The surface energy and mean nearest-neighbour distance given here for 14 films with (110) faces come from PET-OMat-S calculations in UPET 0.3.1.

```
crystal        crystal structure    film  surface energy (J/m²)  mean nearest-neighbour distance (Å)
MgHg2(110)                I4/mmm   8.3 Å                  0.261                                2.960
FePt(110)                 P4/mmm   7.6 Å                  2.214                                2.631
WSiGe(110)                  I4mm  11.6 Å                  1.704                                2.581
MoAs2(110)                  C2/m   9.1 Å                  1.047                                2.554
InP(110)               rock salt   3.9 Å                  0.387                                2.546
AlNi(110)              CsCl type  18.4 Å                  1.567                                2.478
InCuSe2(110)               I-42d   4.2 Å                  0.278                                2.463
MnFe2Co(110)                P4mm   4.0 Å                  2.451                                2.434
GaInP2(110)                I-42d   8.0 Å                  0.644                                2.412
Co4Rh(110)                  I4/m   4.0 Å                  2.581                                2.391
BaFe2S3(110)                Cmcm   6.8 Å                  0.197                                2.355
Y2ScInN4(110)               P4mm   9.5 Å                  0.828                                2.277
ScInN2(110)               P4/mmm   4.6 Å                  0.841                                2.203
TaVC2(110)                P4/mmm   4.4 Å                  1.366                                2.071
```

The highest surface energy belongs to Co4Rh(110) (2.581 J/m²), the lowest surface energy to BaFe2S3(110) (0.197 J/m²). The surface energy shows no clear dependence on the mean nearest-neighbour distance in these data. WSiGe(110) and InP(110) are close in mean nearest-neighbour distance, at 2.581 Å and 2.546 Å, yet far apart in surface energy, at 1.704 J/m² and 0.387 J/m². The surface energy averages 0.596 J/m² among the 5 crystals that contain indium and 1.488 J/m² among the others.